Comparing density and volume per atom among crystals of space group P1

For 13 crystals of space group P1, we collect here the density and volume per atom as calculated with r2SCAN using the unnamed plane-wave code. The mean atomic mass in the table requires no calculation, since it follows from the formula.

| crystal | mean atomic mass (u) | density (g/cm³) | volume per atom (Å³) |
|---|---|---|---|
| HgTe | 164 | 8.36 | 32.61 |
| ZnS | 49 | 4.13 | 19.60 |
| GaN | 42 | 6.15 | 11.31 |
| GePS4 | 39 | 2.68 | 23.95 |
| Al2InN3 | 35 | 4.88 | 11.96 |
| TiAl3 | 32 | 3.45 | 15.48 |
| Ti3SiO8 | 25 | 4.48 | 9.26 |
| TiH | 24 | 4.09 | 9.92 |
| ScAl3N4 | 23 | 3.36 | 11.23 |
| AlN | 20 | 3.27 | 10.40 |
| SiC | 20 | 3.22 | 10.34 |
| C | 12 | 3.53 | 5.64 |
| H3F2 | 8 | 1.18 | 11.52 |

- The volume per atom spans from 5.64 Å³ for C up to 32.61 Å³ for HgTe.
- Broadly, crystals with a higher mean atomic mass also tend to have a larger volume per atom.
- Still, there are departures from the trend, such as Ti3SiO8 and H3F2. Here Ti3SiO8 has the higher mean atomic mass, at 25 u against 8 u, while its volume per atom is smaller, at 9.26 Å³ against 11.52 Å³.
- Likewise, the mean atomic mass of GaN (42 u) is higher than that of TiAl3 (32 u), even though the volume per atom of GaN is smaller: 11.31 Å³ against 15.48 Å³.